Below you will find 8 crystals of space group I-4m2, together with their c-axis lattice thermal conductivity at 300 K and shear modulus. These numbers were calculated using UPET and PET-OMat-S.

| crystal | c-axis lattice thermal conductivity at 300 K (W/(m K)) | shear modulus (GPa) |
|---|---|---|
| Ga3In5Sb8 | 7.8 | 19.68 |
| AlGa2In2Sb5 | 7.1 | 22.38 |
| AlGa2Sb2P | 12.9 | 32.44 |
| Al3Sb2P | 17.2 | 32.45 |
| GaIn2P3 | 31.2 | 35.54 |
| Al2In3P5 | 13.8 | 37.15 |
| AlGa2In2N5 | 41.6 | 82.11 |
| TiSiO4 | 18.8 | 88.59 |

The shear modulus ranges from 19.68 GPa for Ga3In5Sb8 up to 88.59 GPa for TiSiO4. The c-axis lattice thermal conductivity at 300 K and the shear modulus tend to rise together in this table, although not without exception. Compared with AlGa2In2Sb5, Ga3In5Sb8 has the higher c-axis lattice thermal conductivity at 300 K (7.8 W/(m K) against 7.1 W/(m K)), yet its shear modulus of 19.68 GPa is lower than the 22.38 GPa of AlGa2In2Sb5. The 4 crystals that contain antimony have a mean shear modulus of 26.74 GPa, while the rest have a mean of 60.85 GPa.

Calculations of this kind do not tell us whether all of these crystals can actually be made, and some exist only on paper.